A table of crystals of two elements with densities of states near the Fermi level

The densities of states near the Fermi level below are computed values. We got them with HSE06 in the unnamed code, for 11 crystals of two elements. Before these runs, the structures had already been relaxed, using r2SCAN. The mean atomic mass is just the formula, worked out. No calculation needed.

| crystal | mean atomic mass (u) | DOS within 0.2 eV of the Fermi level (states/eV per atom) |
|---|---|---|
| TiB2 (P6/mmm) | 23.16 | 0.116 |
| Si5C3 (P3m1) | 22.06 | 0.145 |
| CuAg7 (Fm-3m) | 102.33 | 0.254 |
| VNi3 (I4/mmm) | 56.76 | 0.356 |
| LaMg3 (Fm-3m) | 52.96 | 0.402 |
| In6Rh (P4/mmm) | 113.12 | 0.411 |
| CaMg3 (Fm-3m) | 28.25 | 0.466 |
| Mo2C (P-31m) | 67.97 | 0.503 |
| V3Cu2 (I4/mmm) | 55.98 | 0.510 |
| Ti3Al (Pmmn) | 42.65 | 0.528 |
| Sc2N (I4_1/amd) | 34.64 | 0.759 |

For the density of states near the Fermi level, the two ends are Sc2N at 0.759 states/eV per atom and TiB2 at 0.116 states/eV per atom. What about the density of states near the Fermi level and the mean atomic mass? In this table I don't see a clear link between them.